## The minimum direct gap, formation energy, effective hole mass and maximum zone-centre phonon frequency without LO shift of crystals that contain aluminium

Here we look at 9 crystals that contain aluminium. For each one, the table gives the minimum direct gap, formation energy, effective hole mass and maximum zone-centre phonon frequency without LO shift, calculated with r2SCAN using the unnamed code.

```
crystal,structure,minimum direct gap (eV),formation energy (eV/atom),hole mass (mₑ),"max. phonon at Γ, no LO shift (cm⁻¹)"
AlGaIn2Sb4,P-4m2,0.447,-0.2267,0.076,315.0
AlGaTe5,I-4,1.732,-0.3490,0.460,325.6
AlGa2In3As6,P31m,0.448,-0.4135,0.110,336.7
Al2CuAsSe2,I-4m2,1.148,-0.7013,0.449,405.9
ZnAlAsS,R3m,1.818,-0.8132,0.305,409.8
Al2Cu2TeS3,C2,1.617,-0.8051,0.552,425.6
AlIn4P5,R3m,1.377,-0.4291,0.221,439.2
ScAl2In3N6,P31m,1.707,-0.8368,0.617,697.7
Zn2AlInO5,P6_3/mmc,2.147,-2.1421,1.314,744.3
```

There is a tendency here: a higher formation energy usually goes along with a lower maximum zone-centre phonon frequency without LO shift. The trend is not followed by AlIn4P5 and ZnAlAsS. The formation energy of AlIn4P5 is higher (−0.4291 eV/atom, against −0.8132 eV/atom for ZnAlAsS), while the maximum zone-centre phonon frequency without LO shift of AlIn4P5, at 439.2 cm⁻¹, is higher than the 409.8 cm⁻¹ of ZnAlAsS. If you take only the 3 crystals that contain gallium, their maximum zone-centre phonon frequency without LO shift averages 325.8 cm⁻¹, compared with 520.4 cm⁻¹ for the rest.